# Selected sheets that contain tellurium and their calculated minimum direct gap and interlayer binding energy

The following table presents the minimum direct gap and interlayer binding energy of 8 sheets that contain tellurium, as calculated with rev-vdW-DF2 using VASP 6.6.1.

```
crystal                               form  minimum direct gap (eV)  binding energy of the two layers (J/m²)
MoTe2              turned 180°, Te over Te                      1.1                                   0.2266
PbBi2Te4              parallel, Te over Te                      1.0                                   0.1710
WTeSe        turned 180°, Se over a hollow                      0.9                                   0.3212
Ga2TeSe         parallel, Te over a hollow                      0.9                                   0.2518
MoTeSe          parallel, Te over a hollow                      0.8                                   0.3743
GeBi2Te4  turned 180°, Te over a deeper Te                      0.7                                   0.3230
SnSb2Te4           turned 180°, Te over Sb                      0.4                                   0.3401
HgPbTe2            turned 180°, Te over Te                      0.3                                   0.1548
```

No evident connection between the minimum direct gap and the interlayer binding energy can be discerned in these data. The largest minimum direct gap in the table belongs to MoTe2, with 1.1 eV. The smallest minimum direct gap is that of HgPbTe2, with 0.3 eV.